# Young's modulus, density and entropy at 298 K across crystals of space group Pm-3m that contain germanium

For 7 crystals of space group Pm-3m that contain germanium, Young's modulus, density and entropy at 298 K were calculated with PET-OMAD-S, using UPET. The results are tabulated below.

| crystal | Young's modulus (GPa) | density (g/cm³) | entropy at 298 K (J/(K·mol of atoms)) |
|---|---|---|---|
| Mg8Si3Ge | 95 | 2.30 | 26.9 |
| Mg8SiGe3 | 89 | 2.86 | 29.4 |
| Ca3GeN | 103 | 3.20 | 31.4 |
| Mg8Ge3Sn | 78 | 3.27 | 32.0 |
| Mg8Ge3Pb | 78 | 3.78 | 32.5 |
| Mg8GeSn3 | 62 | 3.52 | 34.5 |
| Mg8GePb3 | 64 | 4.88 | 36.4 |

Ca3GeN has the highest Young's modulus, 103 GPa. Mg8GeSn3 has the lowest, 62 GPa. The table shows Young's modulus falling as entropy at 298 K rises. Crystals with a higher entropy at 298 K mostly have a lower Young's modulus. Ca3GeN and Mg8Si3Ge break the pattern. Entropy at 298 K: 31.4 J/(K·mol of atoms) for Ca3GeN, 26.9 J/(K·mol of atoms) for Mg8Si3Ge. Young's modulus: 103 GPa for Ca3GeN, 95 GPa for Mg8Si3Ge, so the Young's modulus of Ca3GeN is higher.